Calculations with PET-OMAD-S in UPET gave mean nearest-neighbour distance and in-plane Young's modulus for 10 single layers that contain selenium, as tabulated below.

```
crystal	mean nearest-neighbour distance (Å)	in-plane Young's modulus (N/m)
Pb2SeS	2.729	37
ZrSe2	2.674	60
HfSe2	2.673	60
TaSe2	2.583	70
In2SeS	2.583	48
GaHgSeS	2.484	35
Nb2SeS3	2.481	65
W2SeS3	2.417	130
Ga6TeSe2S3	2.417	67
Al2SeS	2.383	73
```

Values of in-plane Young's modulus range from 35 N/m for GaHgSeS to 130 N/m for W2SeS3. In most pairs of crystals, the one with the larger mean nearest-neighbour distance has the lower in-plane Young's modulus. ZrSe2 and GaHgSeS do not fit this pattern. Mean nearest-neighbour distance is larger for ZrSe2 (2.674 Å against 2.484 Å), while its in-plane Young's modulus is higher (60 N/m against 35 N/m).